The table lists 12 crystals of space group P3m1 with their longitudinal speed of sound, elastic constant C12, density and Young's modulus. All values were calculated with PBEsol in Quantum ESPRESSO 7.5.

```
crystal   longitudinal speed of sound (km/s)  C12 (GPa)  density (g/cm³)  Young's modulus (GPa)
WSi3C4                                 8.429     132.92              6.0                  363.8
TaNbN                                  6.090     127.54             12.0                  337.6
GaBSbP                                 5.919      48.93              5.1                  158.8
AlBSbP                                 6.420      48.99              4.1                  145.0
InBSbP                                 5.105      42.59              5.4                  118.3
ZnBeSe2                                4.931      47.98              4.9                   94.0
Al4SbAs3                               5.396      45.02              3.9                   89.2
AlGaBiAs                               3.838      38.26              5.8                   65.3
Zn2CdTe3                               3.565      33.06              5.8                   51.6
MgHgO2                                 4.036      75.85              7.4                   46.6
Hg4Se3S                                3.005      46.84              7.9                   38.5
MgHg2Te3                               2.939      32.86              6.5                   33.7
```

The highest Young's modulus belongs to WSi3C4, with 363.8 GPa. The lowest Young's modulus belongs to MgHg2Te3, with 33.7 GPa. Here longitudinal speed of sound and Young's modulus mostly rise together. A higher longitudinal speed of sound usually comes with a higher Young's modulus.

AlBSbP is an exception. Its longitudinal speed of sound is higher than that of TaNbN (6.420 km/s against 6.090 km/s). Yet its Young's modulus is lower: 145.0 GPa against 337.6 GPa. The mean Young's modulus is 39.6 GPa for the 3 crystals that contain mercury, and 158.2 GPa for the rest.